**Table of densities of states near the Fermi level for crystals that contain palladium**

GPAW was used to calculate densities of states near the Fermi level at the PBE level for 12 crystals that contain palladium, and the table reports the values obtained. Mean atomic masses are obtained from the formulas, not from the calculations.

```json
[
  {"crystal": "CoPdSi", "structure": "half-Heusler", "DOS within 0.2 eV of the Fermi level (states/eV per atom)": 0.63, "mean atomic mass (u)": 64},
  {"crystal": "Cu6PdSn", "structure": "P4/mmm", "DOS within 0.2 eV of the Fermi level (states/eV per atom)": 0.33, "mean atomic mass (u)": 76},
  {"crystal": "PdTe2", "structure": "CdI2 type", "DOS within 0.2 eV of the Fermi level (states/eV per atom)": 0.50, "mean atomic mass (u)": 121},
  {"crystal": "PdPtIr2Si4", "structure": "Pm", "DOS within 0.2 eV of the Fermi level (states/eV per atom)": 0.15, "mean atomic mass (u)": 100},
  {"crystal": "PdPt3Si4", "structure": "I4mm", "DOS within 0.2 eV of the Fermi level (states/eV per atom)": 0.16, "mean atomic mass (u)": 100},
  {"crystal": "PdIrSi2", "structure": "Pmn2_1", "DOS within 0.2 eV of the Fermi level (states/eV per atom)": 0.19, "mean atomic mass (u)": 89},
  {"crystal": "Fe2PdRh", "structure": "P4/mmm", "DOS within 0.2 eV of the Fermi level (states/eV per atom)": 1.06, "mean atomic mass (u)": 80},
  {"crystal": "CoPdGe2", "structure": "P2_1", "DOS within 0.2 eV of the Fermi level (states/eV per atom)": 0.51, "mean atomic mass (u)": 78},
  {"crystal": "PdTeSe", "structure": "C2/m", "DOS within 0.2 eV of the Fermi level (states/eV per atom)": 0.46, "mean atomic mass (u)": 104},
  {"crystal": "CoPdRuSi6", "structure": "I4mm", "DOS within 0.2 eV of the Fermi level (states/eV per atom)": 0.41, "mean atomic mass (u)": 48},
  {"crystal": "LaGa3Pd2", "structure": "P6/mmm", "DOS within 0.2 eV of the Fermi level (states/eV per atom)": 0.43, "mean atomic mass (u)": 93},
  {"crystal": "HfPd5", "structure": "F-43m", "DOS within 0.2 eV of the Fermi level (states/eV per atom)": 0.71, "mean atomic mass (u)": 118}
]
```

- The highest density of states near the Fermi level in the table belongs to Fe2PdRh (1.06 states/eV per atom), the lowest to PdPtIr2Si4 (0.15 states/eV per atom).
- Sorting the entries by mean atomic mass does not produce any recognizable order in density of states near the Fermi level.
- Mean density of states near the Fermi level: 0.31 states/eV per atom for the 5 crystals that contain silicon, 0.57 states/eV per atom for the remaining crystals.